# Table of transverse speed of sound, elastic constant C13, formation energy and longitudinal speed of sound for crystals that contain tin

The table lists the transverse speed of sound, elastic constant C13, formation energy and longitudinal speed of sound of 14 crystals that contain tin. I calculated all values with PET-OMAD-S in UPET 0.3.1.

```
crystal     structure  transverse speed of sound (km/s)  C13 (GPa)  formation energy (eV/atom)  longitudinal speed of sound (km/s)
InCuSn           P4mm                             0.770      52.39                      0.0984                                2.80
Sn2SbBr         P-6m2                             1.302      33.24                     −0.2733                                2.91
Si4Ge5Sn        I-4m2                             2.903      50.56                      0.0391                                5.20
Mg4Si3SnN8        R3m                             4.330      70.05                     −0.7819                                7.99
Ge2SnSe2S        P3m1                             2.136      35.00                     −0.3165                                3.79
Nb2Ge2SnC       I-4m2                             1.767      96.74                      0.2347                                3.92
Ge2SnPb         P-4m2                             1.628      35.77                      0.1566                                3.20
Zn2GeSnP4         I-4                             3.044      56.93                     −0.1920                                5.42
GeSn         wurtzite                             2.088      28.74                      0.0367                                3.79
GeSn2Pb4C        P3m1                             1.020      30.42                      0.6239                                2.54
Ge4SnPb          P3m1                             1.897      28.76                      0.1416                                3.55
InAg4Au2Sn       P3m1                             1.126      84.76                      0.0399                                3.14
Ru4Si3Sn           R3                             3.094     123.83                     −0.4770                                5.84
Si7Sn3          I-4m2                             2.759      53.87                      0.1060                                5.30
```

The longitudinal speed of sound and the transverse speed of sound tend to move together in this set: crystals with a higher longitudinal speed of sound usually have a higher transverse speed of sound. Against this trend, Nb2Ge2SnC has a transverse speed of sound of 1.767 km/s, which is lower than the 2.136 km/s of Ge2SnSe2S, although its longitudinal speed of sound of 3.92 km/s is higher than the 3.79 km/s of Ge2SnSe2S. At the top of the transverse speed of sound range is Mg4Si3SnN8 with 4.330 km/s, and at the bottom is InCuSn with 0.770 km/s.